Calculated band gap and effective electron mass for crystals that contain oxygen

Calculations with r2SCAN in VASP 6.6.1 were carried out for 15 crystals that contain oxygen, and the resulting band gap and effective electron mass are tabulated below.

```
crystal       structure  band gap (eV)  electron mass (mₑ)
ScAlO3             C2/c          4.516                2.44
ZrHfO4         P2_12_12          4.926                1.51
WPb2O5             C2/m          3.304                1.01
Sr3ZrTi2O9         Cmmm          2.575                0.67
LaYSi2O7           C2/c          5.189                0.59
Y2O3            P-42_1c          3.869                0.53
Y2SiSnO7             Cm          4.429                0.52
AlGaAg2O4         P-6m2          1.396                0.47
NbPb2BiO6          I4/m          1.661                0.41
MgCdSnO3           Pmm2          0.800                0.40
BaSrCu4O4         I-4m2          1.975                0.39
B6O                R-3m          2.100                0.33
Mg2ZrTiO6        P4/mmm          1.256                0.32
Zn2Ag4Si2S7O         P1          2.070                0.24
TlCu7O4            P2/m          0.564                0.18
```

A tendency is seen for the band gap to be larger in crystals whose effective electron mass is larger. AlGaAg2O4 does not follow this tendency. Compared with B6O, it has the larger effective electron mass (0.47 mₑ against 0.33 mₑ), but the smaller band gap (1.396 eV against 2.100 eV). MgCdSnO3 is also an exception. Although a larger effective electron mass is recorded for MgCdSnO3 than for Zn2Ag4Si2S7O (0.40 mₑ vs. 0.24 mₑ), a smaller band gap is obtained for it (0.800 eV vs. 2.070 eV). The mean band gap is 4.496 eV for the 3 crystals that contain yttrium and 2.262 eV for all others in the table. The band gap ranges from 0.564 eV for TlCu7O4 to 5.189 eV for LaYSi2O7.